Crystals that contain antimony: mean nearest-neighbour distance and density

Using UPET with PET-OMat-S+D3(BJ), the mean nearest-neighbour distance and density were calculated for 15 crystals that contain antimony. The table shows the results. Mean atomic masses come straight from the formula, not from the calculations.

| crystal | structure | mean nearest-neighbour distance (Å) | mean atomic mass (u) | density (g/cm³) |
|---|---|---|---|---|
| Cs4NaLiSb2Cl12 | I4/mmm | 2.84 | 62 | 3.356 |
| TaMo2SbO11 | R3m | 1.80 | 45 | 4.764 |
| Ga3SbAsP | Imm2 | 2.46 | 73 | 5.072 |
| In3SbP2 | P3m1 | 2.59 | 88 | 5.125 |
| Al2Ga5InSb8 | Cm | 2.67 | 93 | 5.217 |
| Ba4Sb2O | I4/mmm | 3.01 | 116 | 5.312 |
| Ga4SbAs3 | Pm | 2.48 | 78 | 5.328 |
| In4SbAs2P | Aem2 | 2.63 | 95 | 5.395 |
| Sb2TeS2 | R3m | 2.82 | 87 | 5.537 |
| Sb4Te3S3 | C2/m | 2.77 | 97 | 5.662 |
| BSb | wurtzite | 2.26 | 66 | 6.180 |
| SnSb2Te2Se2 | R3m | 2.93 | 111 | 6.339 |
| BiSb3Te4Se2 | Cm | 2.98 | 124 | 6.778 |
| BiSbTe3 | R-3m | 3.06 | 143 | 7.183 |
| Bi3SbTe5Se | Pm | 3.01 | 147 | 7.511 |

A higher mean atomic mass mostly goes with a higher density in this table. Al2Ga5InSb8 goes against this tendency. Its mean atomic mass is higher than that of BSb (93 u against 66 u), yet its density, 5.217 g/cm³, is lower than the 6.180 g/cm³ of BSb. The volume per atom of Al2Ga5InSb8 is 29.671 Å³, compared with 17.811 Å³ for BSb. That is why Al2Ga5InSb8 ends up less dense even with its heavier atoms, because density is mean atomic mass divided by volume per atom. Compare Ba4Sb2O and Sb2TeS2 as well. The mean atomic mass of Ba4Sb2O (116 u) is higher than that of Sb2TeS2 (87 u), while the density of Ba4Sb2O is lower, with 5.312 g/cm³ against 5.537 g/cm³. Although the atoms of Ba4Sb2O are heavier, Ba4Sb2O is less dense than Sb2TeS2 because they take up more room, 36.121 Å³ per atom against 26.106 Å³. Density is mean atomic mass divided by volume per atom, so the extra volume outweighs the extra mass.